Ionisation energy and electron affinity of single layers

The table lists 17 single layers. For each, it gives the ionisation energy and electron affinity. All values were calculated with r2SCAN+rVV10 in VASP 6.6.1. The crystal structures were relaxed beforehand with PBE+D3(BJ).

| crystal | ionisation energy (eV) | electron affinity (eV) |
|---|---|---|
| InClO | 8.0 | 4.81 |
| GaSe | 6.2 | 3.65 |
| WSe2 | 5.3 | 3.53 |
| Bi2Sb2Te5Se | 5.3 | 4.37 |
| HfS2 | 6.7 | 5.13 |
| Bi4Te4SeS | 5.6 | 4.43 |
| PtSnS4 | 6.4 | 4.96 |
| TiS2 | 5.9 | 5.80 |
| TiCl3 | 5.6 | 5.27 |
| BiSbTe3 | 5.3 | 4.20 |
| ZnCl2 | 8.2 | 2.90 |
| ZrS2 | 6.7 | 5.32 |
| ZrBrN | 6.6 | 4.68 |
| ZrHf2S6 | 6.7 | 5.20 |
| InAgI4 | 5.8 | 4.82 |
| CdI2 | 6.6 | 3.76 |
| AlCl3 | 8.3 | 2.02 |

In this set, the electron affinity does not follow the ionisation energy in any clear way. ZrS2 and CdI2 have nearly the same ionisation energy: 6.7 eV and 6.6 eV. Their electron affinity differs clearly: 5.32 eV and 3.76 eV. 4 of the crystals contain chlorine. Their mean ionisation energy is 7.5 eV. For the others it is 6.1 eV.